The following 6 crystals that contain platinum were calculated with LDA in FLEUR, and the table gives their density of states near the Fermi level and Fermi velocity. The calculations were performed on structures previously relaxed with PBEsol. Unlike the other columns, the mean atomic mass is obtained from the formula and not computed.

```
crystal   structure  mean atomic mass (u)  DOS within 0.2 eV of the Fermi level (states/eV per atom)  mean Fermi velocity (×10⁵ m/s)
NiPt         P4/mmm                 126.9                                                       1.86                            2.92
PtW          P4/mmm                 189.5                                                       0.72                            4.77
YPt3     Cu3Au type                 168.5                                                       0.66                            4.16
AlPt3    Cu3Au type                 153.1                                                       0.66                            3.87
PtSi          I-4m2                 111.6                                                       0.46                            7.50
Al3Pt    Cu3Au type                  69.0                                                       0.43                            6.89
```

The Fermi velocity and the density of states near the Fermi level broadly move in opposite directions: a higher Fermi velocity usually comes with a lower density of states near the Fermi level. A counterexample is PtW against AlPt3: its Fermi velocity is higher (4.77 ×10⁵ m/s against 3.87 ×10⁵ m/s), but its density of states near the Fermi level of 0.72 states/eV per atom is higher than the 0.66 states/eV per atom of AlPt3. Of the crystals listed, PtSi has the highest Fermi velocity, at 7.50 ×10⁵ m/s, and NiPt the lowest, at 2.92 ×10⁵ m/s.